### Crystals of two elements, calculated minimum optical phonon frequency, shear modulus, elastic constant C13 and elastic constant C44

The following values of minimum optical phonon frequency, shear modulus, elastic constant C13 and elastic constant C44 were calculated for 13 crystals of two elements with PET-OMat-S, using UPET.

\begin{tabular}{lrrrr}
\hline
crystal & min. optical phonon at Γ (cm⁻¹) & shear modulus (GPa) & C13 (GPa) & C44 (GPa) \\
\hline
Si2Ge (P3m1) & 75.3 & 56.2 & 30 & 50.6 \\
Ge3C (P-3m1) & 46.9 & 44.4 & 46 & 41.1 \\
PtBi4 (P4/nbm) & 41.3 & 15.8 & 48 & 8.2 \\
Al3Co (P6\_3/mmc) & 115.3 & 54.3 & 49 & 56.3 \\
Mn3Co4 (R-3m) & 83.1 & 139.5 & 50 & 126.3 \\
FeCu (R-3m) & 119.8 & 42.1 & 56 & 52.1 \\
Co4Rh (R-3m) & 81.6 & 103.0 & 79 & 87.3 \\
Ta6Al7 (R-3m) & 77.9 & 85.4 & 87 & 70.7 \\
Mn2Ni (I4/mmm) & 143.2 & 57.6 & 100 & 88.8 \\
Co5Ni4 (I4/mmm) & 163.2 & 97.0 & 142 & 138.7 \\
TaRh (P4/nmm) & 109.7 & 57.1 & 165 & 81.3 \\
PdPt (P4/mmm) & 137.8 & 44.7 & 182 & 64.2 \\
TaW6 (R-3) & 133.5 & 121.1 & 205 & 129.1 \\
\hline
\end{tabular}

At 163.2 cm⁻¹, the minimum optical phonon frequency of Co5Ni4 is the highest in the set. That of PtBi4, 41.3 cm⁻¹, is the lowest. Where the minimum optical phonon frequency is higher, the elastic constant C13 is usually higher as well. The tendency does not hold for Al3Co and Ta6Al7. The minimum optical phonon frequency of Al3Co is higher, 115.3 cm⁻¹ against 77.9 cm⁻¹, but its elastic constant C13, 49 GPa, is lower than that of Ta6Al7, 87 GPa.